Films with (11-20) faces: mean nearest-neighbour distance and density of states near the Fermi level

For 13 films with (11-20) faces I calculated the mean nearest-neighbour distance and density of states near the Fermi level with r2SCAN, running the calculations in VASP. The table lists the results.

| crystal | crystal structure | film | mean nearest-neighbour distance (Å) | DOS within 0.2 eV of the Fermi level (states/eV per atom) |
|---|---|---|---|---|
| MgReN2(11-20) | P6_3/mmc | 4.3 Å | 1.89 | 0.4 |
| NbVCO(11-20) | R3m | 7.6 Å | 1.99 | 0.6 |
| ZrVC2(11-20) | R-3m | 7.8 Å | 2.07 | 0.3 |
| YB2(11-20) | P6/mmm | 11.5 Å | 2.07 | 0.4 |
| ScCu2IN2(11-20) | P-6m2 | 8.1 Å | 2.10 | 0.7 |
| TaAlSiC(11-20) | R3m | 4.5 Å | 2.16 | 0.4 |
| TiAl2Co(11-20) | R3m | 8.5 Å | 2.38 | 0.8 |
| MoP(11-20) | WC type | 8.0 Å | 2.41 | 0.9 |
| Ba2N(11-20) | R-3m | 9.9 Å | 2.53 | 0.4 |
| NiCuSb2(11-20) | P-3m1 | 14.2 Å | 2.54 | 0.4 |
| Al3Ir(11-20) | R-3m | 8.6 Å | 2.57 | 0.4 |
| AgAu(11-20) | WC type | 8.6 Å | 2.79 | 0.3 |
| BaAlSi(11-20) | P-6m2 | 10.7 Å | 2.81 | 0.5 |

Knowing the mean nearest-neighbour distance of a crystal in this table tells little about its density of states near the Fermi level. In this table BaAlSi(11-20) reaches the largest mean nearest-neighbour distance, 2.81 Å, while MgReN2(11-20) has the smallest mean nearest-neighbour distance, 1.89 Å.